### Calculated electron affinity, ionisation energy and band gap of films with (001) faces

Listed here are 11 films with (001) faces with their electron affinity, ionisation energy and band gap. The values come from calculations with PBEsol, run in GPAW.

```
crystal       crystal structure                     film  electron affinity (eV)  ionisation energy (eV)  band gap (eV)
Sn(001)                 diamond          6.5 Å, H-capped                   3.860                   5.037           1.18
ScAlN2(001)            I4_1/amd                    8.4 Å                   2.610                   3.848           1.24
Zr3S2O4(001)                  –    8 Å, S at the surface                   5.243                   6.687           1.44
Li4PH(001)               I4_1/a                    6.0 Å                   1.926                   3.438           1.51
Ge(001)                 diamond          5.7 Å, H-capped                   3.271                   5.104           1.83
LuAgSe2(001)         P2_12_12_1                    6.7 Å                   4.040                   6.076           2.04
ScInO3(001)                C2/m                   13.1 Å                   3.747                   6.511           2.76
SiGeO4(001)                  C2                   19.0 Å                   5.450                   8.281           2.83
SrH2(001)                  Pnma                   14.4 Å                   1.318                   4.192           2.87
NaBr(001)             rock salt                    8.9 Å                   2.114                   6.379           4.26
RbBr(001)                     –  10 Å, Rb at the surface                   1.575                   5.853           4.28
```

A larger electron affinity goes, on the whole, with a higher ionisation energy. Compared with NaBr(001), Sn(001) has a larger electron affinity, 3.860 eV against 2.114 eV. Even so, its ionisation energy of 5.037 eV is lower than that of NaBr(001), 6.379 eV. The 3 crystals that contain oxygen have a mean electron affinity of 4.813 eV. The others average 2.589 eV.